### Calculated densities of states near the Fermi level of crystals that contain selenium

For 13 crystals that contain selenium, the densities of states near the Fermi level were calculated in VASP 6.6.1 at the r2SCAN+rVV10 level and are listed below. Prior to the calculations, each structure was relaxed with PBE+D3(BJ). Unlike the other columns, the mean atomic mass is taken from the formula rather than calculated.

\begin{tabular}{lrrr}
\hline
crystal & structure & mean atomic mass (u) & DOS within 0.2 eV of the Fermi level (states/eV per atom) \\
\hline
Ga2SeS2 & P-3m1 & 56.51 & 0.32 \\
V2Se3S & P3m1 & 61.81 & 0.14 \\
GaAgSeS & P3m1 & 72.16 & 0.38 \\
VSnSe4 & P-3m1 & 80.92 & 0.44 \\
NbReSe2S2 & P3m1 & 83.53 & 0.74 \\
TiSn2Se6 & C2/m & 84.35 & 0.21 \\
CuSbSe2 & Immm & 85.81 & 0.15 \\
NbSn2Se6 & C2/m & 89.35 & 0.23 \\
SnSe2 & P6\_3/mmc & 92.22 & 0.37 \\
Pd2Te2SeS & P3m1 & 96.51 & 0.40 \\
GaAuSe2 & P4/nmm & 106.16 & 0.25 \\
TaWSe4 & Cm & 113.45 & 0.45 \\
Hf2Te3Se & P3m1 & 136.46 & 0.17 \\
\hline
\end{tabular}

Of all entries, NbReSe2S2 has the highest density of states near the Fermi level at 0.74 states/eV per atom, while V2Se3S has the lowest at 0.14 states/eV per atom. No clear relation between density of states near the Fermi level and mean atomic mass shows up in this table.